**The effective hole mass and effective electron mass of crystals of space group C2/m**

We calculated the effective hole mass and effective electron mass of 10 crystals of space group C2/m with LDA in GPAW, and the results are listed below. For the geometry, we relied on structures that had already been relaxed with PBE+D3(BJ).

```
crystal   hole mass (mₑ)  electron mass (mₑ)
MgCdH4O4            1.15                0.36
LiPH2O2             3.22                1.07
AlCl3               1.50                1.02
Mg2ZnCl6            1.50                1.08
GaAuBr4             2.75                0.47
GaAgBr4             1.02                0.31
Ga3SeS2             0.28                0.14
InSe                0.21                0.19
In2SeS              0.25                0.24
AgPH2O2             1.16                0.73
```

- The effective hole mass ranges from 0.21 mₑ for InSe up to 3.22 mₑ for LiPH2O2.
- As a rule of thumb, the effective hole mass tends to be larger where the effective electron mass is larger. There are exceptions.
- Not all crystals follow this pattern. The effective electron mass is larger for AlCl3 (1.02 mₑ) than for GaAuBr4 (0.47 mₑ), whereas the effective hole mass of AlCl3 (1.50 mₑ) is smaller than that of GaAuBr4 (2.75 mₑ).
- The 3 crystals that contain selenium have a mean effective hole mass of 0.25 mₑ. The others average 1.76 mₑ.
- LiPH2O2 and Mg2ZnCl6 have nearly the same effective electron mass (1.07 mₑ and 1.08 mₑ), but their effective hole mass differs clearly (3.22 mₑ against 1.50 mₑ).